I computed the mean nearest-neighbour distance and minimum direct gap of 9 crystals of space group P4/mmm at the PBEsol level with ABINIT 10.8.3, and the table below summarizes the values. Note on the mean atomic mass: it follows from the formula and does not depend on the calculations.

| crystal | mean atomic mass (u) | mean nearest-neighbour distance (Å) | minimum direct gap (eV) |
|---|---|---|---|
| Cs2BrF | 91.18 | 3.3886 | 4.323 |
| ZrAl2PbO6 | 44.84 | 1.9835 | 2.662 |
| Sr2TiSnO6 | 43.78 | 2.1211 | 2.372 |
| BaTi2PbO6 | 53.63 | 2.1288 | 1.963 |
| RbHf2InO6 | 65.33 | 2.1463 | 1.636 |
| Cs2TaNbO6 | 63.57 | 2.2124 | 1.337 |
| CsPbIBr2 | 125.36 | 3.2269 | 1.244 |
| ZrPbSeO2 | 81.88 | 2.3692 | 1.012 |
| YAl5N6 | 25.65 | 1.9773 | 0.462 |

The smallest mean nearest-neighbour distance in this set is that of YAl5N6 (1.9773 Å), and the largest is that of Cs2BrF (3.3886 Å). As a rule, though with some exceptions, I find a higher mean atomic mass for crystals whose mean nearest-neighbour distance is larger. For Cs2BrF and CsPbIBr2, the trend is reversed: Cs2BrF has the larger mean nearest-neighbour distance of the two (3.3886 Å and 3.2269 Å), but the mean atomic mass of Cs2BrF (91.18 u) is lower than that of CsPbIBr2 (125.36 u).